The table below lists the calculated band gap, electron affinity and ionisation energy of 7 films with (110) faces. All values were obtained with HSE06+D3(BJ) in VASP. Before these calculations, the structures had been relaxed with PBE.

```json
[
  {"crystal": "KBH4(110)", "crystal structure": "F-43m", "film": "7.1 Å", "band gap (eV)": 6.2, "electron affinity (eV)": 1.101, "ionisation energy (eV)": 7.3},
  {"crystal": "CsCl(110)", "crystal structure": "rock salt", "film": "12.5 Å", "band gap (eV)": 5.3, "electron affinity (eV)": 1.124, "ionisation energy (eV)": 6.4},
  {"crystal": "SrTe(110)", "crystal structure": "rock salt", "film": "11.9 Å", "band gap (eV)": 2.2, "electron affinity (eV)": 2.376, "ionisation energy (eV)": 4.5},
  {"crystal": "CuCl(110)", "crystal structure": "zinc blende", "film": "9.6 Å", "band gap (eV)": 2.7, "electron affinity (eV)": 3.769, "ionisation energy (eV)": 6.5},
  {"crystal": "InSb(110)", "crystal structure": "zinc blende", "film": "11.7 Å", "band gap (eV)": 1.1, "electron affinity (eV)": 3.832, "ionisation energy (eV)": 4.9},
  {"crystal": "AlAs(110)", "crystal structure": "zinc blende", "film": "12.2 Å", "band gap (eV)": 1.7, "electron affinity (eV)": 4.088, "ionisation energy (eV)": 5.8},
  {"crystal": "InAs(110)", "crystal structure": "zinc blende", "film": "6.6 Å", "band gap (eV)": 1.1, "electron affinity (eV)": 4.171, "ionisation energy (eV)": 5.3}
]
```

Among these crystals, KBH4(110) has the highest ionisation energy at 7.3 eV, while SrTe(110) has the lowest at 4.5 eV. Crystals with a higher ionisation energy tend to have a larger band gap as well. Compare InAs(110) with SrTe(110). The ionisation energy is higher for InAs(110) (5.3 eV against 4.5 eV), but the band gap of InAs(110) is smaller (1.1 eV against 2.2 eV). The ionisation energy of CsCl(110) (6.4 eV) is close to that of CuCl(110) (6.5 eV), whereas their band gap is clearly different (5.3 eV and 2.7 eV).